Crystals of four elements and their band gaps

Here are 10 crystals of four elements. The columns show band gaps. These are calculated values. The method is HSE06@PBE, and the program is GPAW 26.7.0. The geometries were not relaxed in this step. They had been relaxed with r2SCAN before. The atomic mass column needs no calculation. The formula fixes it.

| crystal | mean atomic mass (u) | band gap (eV) |
|---|---|---|
| Mg2CdGeO4 (Cm) | 37.21 | 0.90 |
| GaAgHg2S4 (Pmn2_1) | 88.38 | 1.28 |
| Hf2Sn2S5O3 (Cm) | 66.89 | 1.38 |
| AlGa2As2P (P3m1) | 57.87 | 1.88 |
| ZnCd5W2N8 (P1) | 69.20 | 2.30 |
| CsKMgSe2 (P-4m2) | 70.85 | 2.39 |
| YAl2BiO6 (P-3m1) | 44.78 | 3.02 |
| CaHfAl2O6 (P4/mmm) | 36.85 | 3.98 |
| ZrHf2SiO8 (Pm) | 50.36 | 4.68 |
| KYBr2Cl2 (R3m) | 59.79 | 5.56 |

The top value of the band gap belongs to KYBr2Cl2: 5.56 eV. The bottom value belongs to Mg2CdGeO4: 0.90 eV. In this set, the mean atomic mass does not follow the band gap in any clear way.